**Calculated formation energy and mean nearest-neighbour distance of crystals of three elements**

The following table contains calculated formation energy and mean nearest-neighbour distance for 18 crystals of three elements. The calculations used PBE as implemented in GPAW.

```
crystal    structure  formation energy (eV/atom)  mean nearest-neighbour distance (Å)
MnAuAs        P4/nmm                       0.090                                2.596
GaB5As6           Cm                       0.062                                2.112
NbNiSi        P4_222                      -0.086                                2.440
NbCo2Ru       P4/mmm                      -0.162                                2.635
LiCuPd          Imma                      -0.229                                2.634
Au3Pd3Sn2         Pm                      -0.279                                2.766
Pt3Sb2Se2      I2_13                      -0.304                                2.548
ScNbH2          Pmmm                      -0.318                                1.945
Ta3Te5Se          Cm                      -0.327                                2.717
Ge2N2O        Cmc2_1                      -0.485                                1.817
Zr2InAu2      P4/mbm                      -0.511                                2.834
Sc3NiC4         Immm                      -0.515                                1.874
Ba4AlSn3        Pmm2                      -0.574                                3.289
Y10Si3Ge3      P-62m                      -0.790                                2.952
Al3InN4         P3m1                      -0.893                                1.929
Mg2CdSe3       P-3m1                      -0.974                                2.779
CaZrP2          R-3m                      -1.307                                2.723
SiAs2O5       Cmc2_1                      -1.648                                1.728
```

MnAuAs has the highest formation energy in the table, 0.090 eV/atom. The lowest value, -1.648 eV/atom, belongs to SiAs2O5. For these crystals, the mean nearest-neighbour distance and the formation energy appear unrelated. Au3Pd3Sn2 and CaZrP2 differ little in mean nearest-neighbour distance, 2.766 Å compared with 2.723 Å, but considerably in formation energy, -0.279 eV/atom compared with -1.307 eV/atom.